# The maximum zone-centre phonon frequency without LO shift and transverse speed of sound of crystals of three elements

For 9 crystals of three elements, we calculated the maximum zone-centre phonon frequency without LO shift and transverse speed of sound with PBEsol, using the unnamed code. The results are collected in the table below. The mean atomic mass needs no calculation beyond the formula of each crystal.

| crystal | structure | mean atomic mass (u) | max. phonon at Γ, no LO shift (cm⁻¹) | transverse speed of sound (km/s) |
|---|---|---|---|---|
| BaCd2Sb2 | P-3m1 | 121 | 139.11 | 1.59 |
| Zr3CN | R-3 | 60 | 573.90 | 3.80 |
| Ti2TaAl5 | P4/mmm | 51 | 335.94 | 3.90 |
| Al5PtW2 | P4/mmm | 87 | 357.43 | 2.73 |
| IrGeP | Pmn2_1 | 99 | 460.55 | 3.39 |
| YMnGa | P4/nmm | 71 | 240.59 | 2.42 |
| ZrVMo2 | P2/m | 84 | 269.67 | 2.42 |
| ZrHf3N4 | P-6m2 | 85 | 659.33 | 3.76 |
| Ga6As5P | P3m1 | 69 | 358.32 | 2.94 |

- As a rule, though not a strict one, the transverse speed of sound increases along with the maximum zone-centre phonon frequency without LO shift.
- One exception is given by IrGeP and Ti2TaAl5: the maximum zone-centre phonon frequency without LO shift is higher for IrGeP (460.55 cm⁻¹) than for Ti2TaAl5 (335.94 cm⁻¹), while the transverse speed of sound is lower for IrGeP (3.39 km/s) than for Ti2TaAl5 (3.90 km/s).
- Ti2TaAl5 has the highest transverse speed of sound in the table, at 3.90 km/s, and BaCd2Sb2 has the lowest transverse speed of sound, at 1.59 km/s.